Results for crystals of space group C2/m: formation energy and maximum atomic spin moment

Each of the 7 crystals of space group C2/m in the table was calculated with PBEsol in VASP, and the table gives the resulting formation energy and maximum atomic spin moment.

| crystal | formation energy (eV/atom) | max. spin moment of an atom (μB) |
|---|---|---|
| LiFeS2O8 | -1.5574 | 4.0 |
| Cu2As2O7 | -0.9553 | 0.6 |
| Mn5S8 | -0.6452 | 2.1 |
| ZrVCo4Si4 | -0.6447 | 0.4 |
| ZrTi2CrC4 | -0.5696 | 1.2 |
| Fe3Ni8Rh | -0.0639 | 2.9 |
| Co2NiPt | -0.0206 | 1.7 |

Knowing the maximum atomic spin moment of a crystal in this set says little about its formation energy. Of all the entries, Co2NiPt reaches the highest formation energy and LiFeS2O8 the lowest, with -0.0206 eV/atom and -1.5574 eV/atom respectively.